The table lists the formation energy and mean nearest-neighbour distance of 10 crystals that contain tellurium, calculated with PBE in CP2K. The mean atomic mass was obtained from the formula and is not an output of the runs.

```
crystal        structure  formation energy (eV/atom)  mean atomic mass (u)  mean nearest-neighbour distance (Å)
Tl6TeO6              R-3                      -0.670                 111.5                                 2.20
ZrPbTe3             P4mm                      -0.533                 136.2                                 2.87
Sb3Te4            P6_3/m                       0.043                 125.1                                 2.97
BaSrCuTeO2          P4mm                      -1.702                  74.7                                 2.51
Cd4Hg4TeSe4S3       Imm2                      -0.418                 112.0                                 2.64
InSbTe2O2           Cmmm                      -0.550                  87.3                                 2.47
Ba2WTeO8             I-4                      -2.150                  59.5                                 1.99
In4TeSe2S           Fmm2                      -0.418                  97.1                                 2.83
NiPtTe2            P-3m1                      -0.126                 127.2                                 2.73
Ge2Sb2Te5             Cm                      -0.087                 114.1                                 2.83
```

Of all entries, Sb3Te4 has the largest mean nearest-neighbour distance (2.97 Å) and Ba2WTeO8 the smallest mean nearest-neighbour distance (1.99 Å). The formation energy and the mean nearest-neighbour distance tend to rise together: a higher formation energy usually comes with a larger mean nearest-neighbour distance. NiPtTe2 and ZrPbTe3 go against this tendency. NiPtTe2 has the higher formation energy (-0.126 eV/atom against -0.533 eV/atom), yet its mean nearest-neighbour distance is smaller: 2.73 Å against 2.87 Å.